We calculate the maximum gap near the Fermi level, change in volume per atom and distance to the site's neighbours of 17 gallium-doped crystals with r2SCAN, using the unnamed plane-wave code, and collect the results below.

| crystal | crystal structure | defect | max. gap near the Fermi level (eV) | change in volume (%) | mean distance to neighbours (Å) |
|---|---|---|---|---|---|
| Ca2SiO4 | I4/mmm | Ga-doped, cell of 35 atoms | 5.007 | 3.062 | 1.9312 |
| AlN | wurtzite | Ga-doped, cell of 72 atoms | 4.785 | 0.260 | 1.9416 |
| Si3GeO8 | P2/m | Ga-doped, cell of 48 atoms | 4.752 | 1.717 | 1.9203 |
| Al3InO6 | R3 | Ga-doped, cell of 40 atoms | 4.343 | 0.636 | 1.9925 |
| MgZnSiGeO6 | R3 | Ga-doped, cell of 40 atoms | 3.852 | 1.844 | 2.1587 |
| CaGe2O5 | Pbam | Ga-doped, cell of 32 atoms | 3.504 | 0.973 | 1.9164 |
| AlAgO2 | R-3m | Ga-doped, cell of 28 atoms | 1.770 | 1.240 | 1.9818 |
| ZnGeP2 | I-42d | Ga-doped, cell of 40 atoms | 1.417 | 0.263 | 2.3696 |
| BeCdGe2P4 | I-4 | Ga-doped, cell of 40 atoms | 1.303 | -0.034 | 2.3753 |
| Pt2Bi2O7 | Fd-3m | Ga-doped, cell of 44 atoms | 1.076 | -0.809 | 2.0153 |
| CuSbS2 | Pnma | Ga-doped, cell of 32 atoms | 0.941 | -0.324 | 2.2073 |
| AlIn5AsP5 | P3m1 | Ga-doped, cell of 48 atoms | 0.862 | 0.011 | 2.4608 |
| ZnCdTe2 | P3m1 | Ga-doped, cell of 36 atoms | 0.730 | 1.096 | 2.8211 |
| Ge2SnTe2Se | Cm | Ga-doped, cell of 24 atoms | 0.359 | -2.413 | 3.0269 |
| Si7Ge | Pm | Ga-doped, cell of 32 atoms | 0.320 | 0.322 | 2.4047 |
| CdTe | P3_121 | Ga-doped, cell of 24 atoms | 0.261 | -0.202 | 2.8262 |
| In6As5P | P3m1 | Ga-doped, cell of 48 atoms | 0.209 | -0.910 | 2.4783 |

At 3.062 %, the change in volume per atom of Ga-doped Ca2SiO4 is the largest in the set. Ga-doped Ge2SnTe2Se has the smallest, -2.413 %. In general, where the change in volume per atom is larger, the maximum gap near the Fermi level is larger too.

Compare Ga-doped AlAgO2 and Ga-doped AlN. The change in volume per atom of Ga-doped AlAgO2 is larger, 1.240 % against 0.260 %, yet its maximum gap near the Fermi level of 1.770 eV is smaller than the 4.785 eV of Ga-doped AlN. We see a further exception in Ga-doped Si7Ge versus Ga-doped Pt2Bi2O7. The change in volume per atom of Ga-doped Si7Ge is larger (0.322 % against -0.809 % for Ga-doped Pt2Bi2O7), and still the maximum gap near the Fermi level of Ga-doped Si7Ge is smaller, at 0.320 eV against 1.076 eV.